Volume per atom and band gap across crystals that contain oxygen

Using the unnamed code with LDA, we obtained the volume per atom and band gap of 12 crystals that contain oxygen, listed in the table below.

```json
[
  {"crystal": "SiO2 (P6_422)", "volume per atom (Å³)": 13.50, "band gap (eV)": 5.490},
  {"crystal": "MnCu6O8 (Fm-3m)", "volume per atom (Å³)": 9.19, "band gap (eV)": 0.000},
  {"crystal": "TiNbVWO8 (Cm)", "volume per atom (Å³)": 11.93, "band gap (eV)": 0.000},
  {"crystal": "SiGe2SnO8 (Cmm2)", "volume per atom (Å³)": 9.41, "band gap (eV)": 2.059},
  {"crystal": "NbAsO4 (Cmmm)", "volume per atom (Å³)": 11.57, "band gap (eV)": 0.233},
  {"crystal": "Sr2TiTaO6 (P4/mmm)", "volume per atom (Å³)": 12.09, "band gap (eV)": 0.000},
  {"crystal": "MgSnO2 (Imma)", "volume per atom (Å³)": 15.80, "band gap (eV)": 1.624},
  {"crystal": "BaCaTi2O6 (P4/mmm)", "volume per atom (Å³)": 11.59, "band gap (eV)": 1.842},
  {"crystal": "TiTaO4 (Cmmm)", "volume per atom (Å³)": 10.79, "band gap (eV)": 0.000},
  {"crystal": "WO3 (P6/mmm)", "volume per atom (Å³)": 14.71, "band gap (eV)": 0.592},
  {"crystal": "TaNb3O10 (Pm)", "volume per atom (Å³)": 16.67, "band gap (eV)": 2.639},
  {"crystal": "CO2 (P4_12_12)", "volume per atom (Å³)": 7.27, "band gap (eV)": 6.557}
]
```

Knowing the volume per atom of a crystal here says little about its band gap. The mean band gap is 0.461 eV for the 4 crystals that contain titanium and 2.399 eV for the remaining ones. Measured band gaps are usually larger than those calculated with LDA. Measured volumes are usually slightly larger than those from LDA, so the densities here are likely slightly too high.